Table of basal-plane Drude plasma energy, density, elastic constant C33 and Poisson's ratio for crystals that contain tin

The table lists basal-plane Drude plasma energy, density, elastic constant C33 and Poisson's ratio for 6 crystals that contain tin. All values were calculated with PBEsol in the unnamed plane-wave code.

```
crystal   structure  basal-plane Drude plasma energy (eV)  density (g/cm³)  C33 (GPa)  Poisson's ratio
Ni3Sn2Sb     P6/mmm                                 4.544              8.8      215.1             0.31
In2Au2Sn      P-3m1                                 7.915             10.6       80.5             0.44
NiAuSn4      P4/mmm                                 6.629              9.1      123.5             0.43
AuSn      NiAs type                                 7.612             11.6      169.2             0.38
Ag2AuSn       P-6m2                                 8.654             11.8      150.1             0.43
CuAuSn2       P-3m1                                 8.217             10.2      174.0             0.35
```

The Poisson's ratio ranges from 0.31 for Ni3Sn2Sb to 0.44 for In2Au2Sn. A higher Poisson's ratio mostly goes with a lower elastic constant C33. This is a tendency, not a strict rule.